We calculated the band gaps for 6 crystals that contain potassium using G0W0@PBEsol in VASP, and the results are gathered in the table. Structures were relaxed with LDA first, and the properties were then calculated on those fixed structures with a different method. Keep in mind that the mean atomic mass is simply worked out from the formula and is not an output of the calculations.

```
crystal         mean atomic mass (u)  band gap (eV)
KHF2 (I4/mcm)                  19.53         11.638
RbKH4N2 (Pm)                   19.58          4.508
CsKH2F4 (I422)                 31.25         10.305
K2ICl (R-3m)                   60.14          6.239
K2PtS2 (Immm)                  67.48          2.648
K2PtSeS (Pmmm)                 76.86          2.317
```

By and large, the mean atomic mass and the band gap move in opposite directions here: where the mean atomic mass is higher, the band gap is usually smaller. CsKH2F4 runs against this trend. Its mean atomic mass is higher than that of RbKH4N2 (31.25 u against 19.58 u), yet its band gap is larger (10.305 eV against 4.508 eV). At 11.638 eV, KHF2 tops the table in band gap, while K2PtSeS sits at the bottom with 2.317 eV. The mean atomic mass barely separates KHF2 from RbKH4N2, 19.53 u against 19.58 u, while the band gap does: 11.638 eV for KHF2 and 4.508 eV for RbKH4N2.